### Mean nearest-neighbour distance, density and bulk modulus across crystals of space group P-6m2 that contain nitrogen

I ran PET-MAD-S 1.6 calculations in UPET 0.3.1 for 15 crystals of space group P-6m2 that contain nitrogen, and the table collects the resulting mean nearest-neighbour distance, density and bulk modulus. The average atomic mass is just a consequence of the composition, so it is not an output of the calculations.

```
crystal    mean nearest-neighbour distance (Å)  density (g/cm³)  bulk modulus (GPa)  mean atomic mass (u)
Al2CuSiN4                               1.8568            4.229               206.4                 25.20
ScV2N2Cl                                2.0642            4.758               152.3                 35.05
Zr2VN3                                  2.2220            6.863               236.0                 45.90
Nb3VC2N2                                2.0845            6.448               220.7                 47.71
ZrMo3N4                                 2.1957            8.528               288.5                 54.39
La2VMoN4                                2.2453            8.003               193.5                 60.09
TaNb3N4                                 2.2060           10.030               245.8                 64.46
ZrHfMo2N4                               2.2041            9.783               222.4                 64.71
Zr2WMoN4                                2.1038            8.433               228.5                 64.78
HfMo2N3                                 2.2074           10.732               289.3                 68.74
TaMo2CN2                                2.2002           10.912               286.3                 68.81
Ta2Nb3N5                                2.2230           10.875               279.8                 71.07
ZrHfCN                                  2.2723            9.960               213.2                 73.93
TaNbCN                                  2.2234           11.086               256.2                 74.97
TaW2N3                                  2.1889           15.804               304.6                 98.44
```

The highest bulk modulus in the table belongs to TaW2N3 (304.6 GPa), and the lowest to ScV2N2Cl (152.3 GPa). Crystals with a higher density tend to have a higher bulk modulus as well, though this is a tendency rather than a strict rule. ZrHfCN and Zr2VN3 are a case where the trend breaks. Although ZrHfCN has the higher density, at 9.960 g/cm³ versus 6.863 g/cm³, its bulk modulus is lower, at 213.2 GPa versus 236.0 GPa. ZrMo3N4 and TaNb3N4 break the pattern as well. Although TaNb3N4 has the higher density (10.030 g/cm³, compared with 8.528 g/cm³ for ZrMo3N4), its bulk modulus of 245.8 GPa is lower than the 288.5 GPa of ZrMo3N4. If you take only the 4 crystals that contain vanadium, their mean bulk modulus is 200.6 GPa. For the others it is 256.5 GPa.